# Summary of density, formation energy and mean nearest-neighbour distance for crystals of space group P4/nmm

For 16 crystals of space group P4/nmm, the density, formation energy and mean nearest-neighbour distance were calculated with PBE+D3(BJ), using GPAW 26.7.0. The results are given in the table below. Unlike the other columns, the mean atomic mass comes from the formula alone, not from the calculations.

```
crystal,density (g/cm³),formation energy (eV/atom),mean atomic mass (u),mean nearest-neighbour distance (Å)
InP,5.7,0.1136,72.9,2.678
PbSO,8.2,-0.3159,85.1,2.511
SrSbSe2F,5.4,-1.7460,77.3,2.596
GaAuS2,7.8,-0.3178,82.7,2.512
P2Se2O,4.8,-0.1080,47.2,2.240
CuBr,5.6,-0.3211,71.7,2.516
InBi,9.2,-0.0120,161.9,3.126
InAs,6.8,0.0174,94.9,2.795
InSb,7.2,0.0159,118.3,3.011
HfSiSe,8.9,-1.0971,95.2,2.664
GaAuSe2,8.8,-0.2336,106.2,2.648
LiBeP,2.1,-0.6280,15.6,2.303
BaLiTeF,5.0,-2.3572,72.7,2.716
WS3,4.1,-0.1310,70.0,2.218
MoSO,5.9,-0.9019,48.0,2.247
CaHBr,3.5,-1.5210,40.3,2.535
```

The mean nearest-neighbour distance and the mean atomic mass mostly move in the same direction. A crystal with a larger mean nearest-neighbour distance usually also has a higher mean atomic mass. Comparing BaLiTeF with PbSO shows an exception. The mean nearest-neighbour distance of BaLiTeF is larger (2.716 Å against 2.511 Å), while its mean atomic mass is lower (72.7 u against 85.1 u).